## Mean nearest-neighbour distance and band gap of crystals of space group P321

The table below lists the mean nearest-neighbour distance and band gap of 15 crystals of space group P321, as calculated with PBEsol in GPAW.

```
crystal,mean nearest-neighbour distance (Å),band gap (eV)
SnSiO4,1.751,2.3
HfSiO4,1.758,4.6
SiGeO4,1.678,3.6
NbAl10W,2.759,0.0
TaNbCN,2.098,0.0
Cs3Sb2Cl9,2.819,2.2
InF3,2.068,3.9
TiGeO4,1.779,3.6
W2Mo4Si3C3,2.279,0.0
SiCO4,1.480,5.7
TiSiO4,1.701,3.6
HfGeO4,1.834,3.7
TaNbN2,2.073,0.0
TaNbC2,2.154,0.0
GeSnO4,1.828,2.3
```

The two properties tend to move in opposite directions: where the band gap is larger, the mean nearest-neighbour distance is usually smaller. Not every pair fits the tendency. The band gap of InF3 (3.9 eV) is larger than that of SnSiO4 (2.3 eV), but the mean nearest-neighbour distance of InF3, 2.068 Å, is larger than the 1.751 Å found for SnSiO4. Among all entries, Cs3Sb2Cl9 shows the largest mean nearest-neighbour distance and SiCO4 the smallest mean nearest-neighbour distance, with values of 2.819 Å and 1.480 Å respectively.